The values of density, volume per atom and band gap shown here for 6 crystals of space group P2_1/m that contain oxygen come from WC calculations carried out in SIESTA.

```
crystal	density (g/cm³)	volume per atom (Å³)	band gap (eV)
Ag2CO3	6.3	12.1	0.493
MgSn3O4	5.9	15.6	0.563
YScO3	4.9	12.4	3.981
MgGe3O4	4.8	13.3	1.173
BeGa2O4	4.4	11.4	2.619
K2HBrO	2.6	22.5	3.718
```

In this set, K2HBrO has the lowest density, at 2.6 g/cm³, and Ag2CO3 the highest density, at 6.3 g/cm³. The band gap and the density run roughly against each other in this table, in that a larger band gap usually comes with a lower density. Comparing YScO3 and BeGa2O4 shows an exception. The band gap is larger for YScO3 (3.981 eV) than for BeGa2O4 (2.619 eV). The density, however, is higher for YScO3 (4.9 g/cm³) than for BeGa2O4 (4.4 g/cm³).